The following table gives calculated volume per atom and Fermi velocity for 11 crystals of two elements. The calculations used LDA as implemented in SIESTA 5.4.2. The column for mean atomic mass reflects only the formula of each crystal, not any calculated property.

```
crystal    structure  mean atomic mass (u)  volume per atom (Å³)  mean Fermi velocity (×10⁵ m/s)
FeSi2       fluorite                  37.3                 12.53                             4.3
PtW2        fluorite                 187.6                 17.87                             4.7
Ga2Pb      CdI2 type                 115.5                 22.51                            13.4
Al2Cu           Immm                  39.2                 13.82                            11.0
NiW           P4/mmm                 121.3                 12.63                             4.4
HfH2        fluorite                  60.2                  8.33                             2.9
NiCu2           Immm                  61.9                 10.51                             4.8
CoNi         WC type                  58.8                 10.04                             3.1
CuAu3     Cu3Au type                 163.6                 15.36                             8.6
Ta2W           P-3m1                 181.9                 16.47                             5.0
NbC      zinc blende                  52.5                 13.69                             5.3
```

Where the Fermi velocity is higher, the volume per atom is usually larger too. Al2Cu has a higher Fermi velocity than PtW2 (11.0 ×10⁵ m/s against 4.7 ×10⁵ m/s), yet its volume per atom is smaller, at 13.82 Å³ against 17.87 Å³.